# Crystals of space group P-6: minimum optical phonon frequency, elastic constant C44 and elastic constant C13

Here we compare minimum optical phonon frequency, elastic constant C44 and elastic constant C13 for 11 crystals of space group P-6. The values come from calculations with PET-OMat-S, run in UPET 0.3.1.

| crystal | min. optical phonon at Γ (cm⁻¹) | C44 (GPa) | C13 (GPa) |
|---|---|---|---|
| Ca2AlCd2As | 63.68 | 33.12 | 34 |
| ZrTa2N3 | 152.19 | 170.94 | 142 |
| Mg3Hg3As2P | 31.77 | 5.45 | 36 |
| Ta2MoN3 | 145.22 | 159.51 | 184 |
| TaAlN2 | 128.02 | 0.60 | 101 |
| Ta2CrN3 | 138.44 | 124.91 | 172 |
| Ta2NbN3 | 155.27 | 188.42 | 160 |
| VMo2N3 | 149.59 | 88.33 | 177 |
| V3In3N8 | -151.57 | 16.48 | 74 |
| Ta2WN3 | 146.68 | 175.18 | 194 |
| Hf6SiSnB | 86.04 | 88.60 | 98 |

Minimum optical phonon frequency and elastic constant C44 tend to move together. Where the minimum optical phonon frequency is higher, the elastic constant C44 is mostly higher. One exception is TaAlN2 compared with Ca2AlCd2As. The minimum optical phonon frequency of TaAlN2 is higher (128.02 cm⁻¹ against 63.68 cm⁻¹). Its elastic constant C44, 0.60 GPa, is still lower than the 33.12 GPa of Ca2AlCd2As.

The same happens with VMo2N3 and Ta2MoN3. Here VMo2N3 has a higher minimum optical phonon frequency (149.59 cm⁻¹, compared with 145.22 cm⁻¹ for Ta2MoN3). Its elastic constant C44, however, is lower. The values are 88.33 GPa for VMo2N3 and 159.51 GPa for Ta2MoN3. Ta2NbN3 has the highest elastic constant C44 in the table, at 188.42 GPa. TaAlN2 has the lowest elastic constant C44, at 0.60 GPa. Read negative values in the table as imaginary frequencies. When one appears, the structure cannot be stable in this arrangement.